# Band gap and formation energy of crystals that contain fluorine from calculation

Calculations with rev-vdW-DF2 in CP2K provided the band gap and formation energy of the 20 crystals that contain fluorine listed here.

```
crystal     structure  band gap (eV)  formation energy (eV/atom)
Os2N3F3            C2           0.00                      -0.554
Hg2IF            I4mm           1.54                      -0.738
TaSbF            P3m1           0.00                      -0.824
Re2N3F3            C2           0.00                      -0.980
TaAsF            P3m1           0.00                      -1.060
Ag2PtF6         P-3m1           1.80                      -1.257
SiSnS2F2       Pmn2_1           1.17                      -1.445
TaNF             P3m1           0.00                      -1.587
SrSiS2F2       Pmn2_1           2.16                      -2.051
Na2PtF6         P-3m1           2.28                      -2.069
Na4HF3          Pm-3m           5.30                      -2.148
K2PtF6          P-3m1           2.49                      -2.226
Rb2PtF6         P-3m1           2.54                      -2.237
Cs2PtF6         P-3m1           2.58                      -2.254
BaYSe2F        P4/mmm           1.46                      -2.624
Cs3RbF4         Im-3m           5.92                      -2.677
NaF         rock salt           6.32                      -2.805
BaGeF4         P4/nmm           4.01                      -3.108
CsRbNaScF6   P4_2/mmc           6.93                      -3.429
CsRbNaScF6     P4/nmm           6.97                      -3.431
```

Os2N3F3 shows the highest formation energy in the table, -0.554 eV/atom, while CsRbNaScF6 (P4/nmm) shows the lowest, -3.431 eV/atom. Crystals with a higher formation energy mostly have a smaller band gap. Hg2IF does not follow this tendency: its formation energy is higher than that of TaNF (-0.738 eV/atom compared with -1.587 eV/atom), yet its band gap is larger (1.54 eV compared with 0.00 eV). BaYSe2F and Na2PtF6 form another exception. Although Na2PtF6 has the higher formation energy of the two, at -2.069 eV/atom compared with -2.624 eV/atom, its band gap of 2.28 eV is larger than the 1.46 eV of BaYSe2F.